Calculated values of the mean nearest-neighbour distance, maximum zone-centre phonon frequency without LO shift, formation energy and minimum optical phonon frequency are reported for 16 crystals that contain phosphorus. All calculations were performed with VASP at the PBEsol level.

```
crystal             mean nearest-neighbour distance (Å)  max. phonon at Γ, no LO shift (cm⁻¹)  formation energy (eV/atom)  min. optical phonon at Γ (cm⁻¹)
Ca3Ag3AsP2 (P-6)                                 2.7367                                   260                      -0.806                            74.52
Ga4Sb2AsP (Pm)                                   2.4510                                   340                      -0.204                            46.57
YGaP2 (P3m1)                                     2.4487                                   346                      -0.557                            37.15
Ga2SbAs2P (Cm)                                   2.4143                                   346                      -0.031                            55.42
Mg3Cd3P4 (P-42m)                                 2.6022                                   346                      -0.160                           -50.48
SrRh2P2 (I4/mmm)                                 2.5142                                   380                      -0.992                            98.96
WP (WC type)                                     2.4478                                   406                      -0.485                           404.01
Al4GaSb4P (R3m)                                  2.5697                                   414                      -0.153                            35.25
Al4GaSb3P2 (R3m)                                 2.4966                                   424                      -0.220                            38.81
Al4GaAs3P2 (I-4m2)                               2.4148                                   428                      -0.447                            71.17
Al2SbP3 (P3m1)                                   2.4045                                   452                      -0.160                            19.02
In3P2N (Imm2)                                    2.2976                                   503                      -0.067                            62.55
CaBe2P2 (P-3m1)                                  2.3494                                   522                      -0.758                           139.70
BeSnP2 (I-42d)                                   2.2602                                   593                      -0.229                            98.15
Al2PN (Pmc2_1)                                   2.0252                                   665                      -0.867                           130.19
InB3P4 (I-42m)                                   2.0473                                   724                      -0.089                           143.19
```

A broad inverse correlation between maximum zone-centre phonon frequency without LO shift and mean nearest-neighbour distance is observed, with a higher maximum zone-centre phonon frequency without LO shift mostly going together with a smaller mean nearest-neighbour distance. An exception is provided by Al4GaSb3P2 and Ga2SbAs2P: Al4GaSb3P2 has the higher maximum zone-centre phonon frequency without LO shift (424 cm⁻¹ against 346 cm⁻¹), yet its mean nearest-neighbour distance is larger (2.4966 Å against 2.4143 Å). Among the crystals listed, Ca3Ag3AsP2 exhibits the largest mean nearest-neighbour distance, at 2.7367 Å, while Al2PN exhibits the smallest, at 2.0252 Å.

By convention, imaginary phonon frequencies are shown as negative numbers in the table. Any such frequency implies that the structure is not stable in its present form.